Calculated static permittivity, density and band gap of crystals that contain calcium

For 6 crystals that contain calcium, the table gives the static permittivity, density and band gap as calculated with AM05 in VASP. The mean atomic mass comes from the formula alone, not from the calculations.

```
crystal  structure  static relative permittivity  mean atomic mass (u)  density (g/cm³)  band gap (eV)
CaF2      fluorite                             9                    26              3.2           7.38
CaCl2     fluorite                            11                    37              2.5           4.84
CaS      rock salt                            12                    36              2.6           2.24
Ca2SiO4     I4/mmm                            16                    25              3.9           4.35
CaO      rock salt                            17                    28              3.4           3.58
SrCaO2      P4/mmm                            36                    40              4.3           3.26
```

A higher density generally goes with a higher static permittivity. CaF2 and CaCl2 run against this tendency. CaF2 has the higher density, 3.2 g/cm³ against 2.5 g/cm³, but its static permittivity, 9, is lower than the 11 of CaCl2.

Mean static permittivity: 23 for the 3 crystals that contain oxygen, 11 for the rest. Highest value of static permittivity: SrCaO2, 36. Lowest value: CaF2, 9.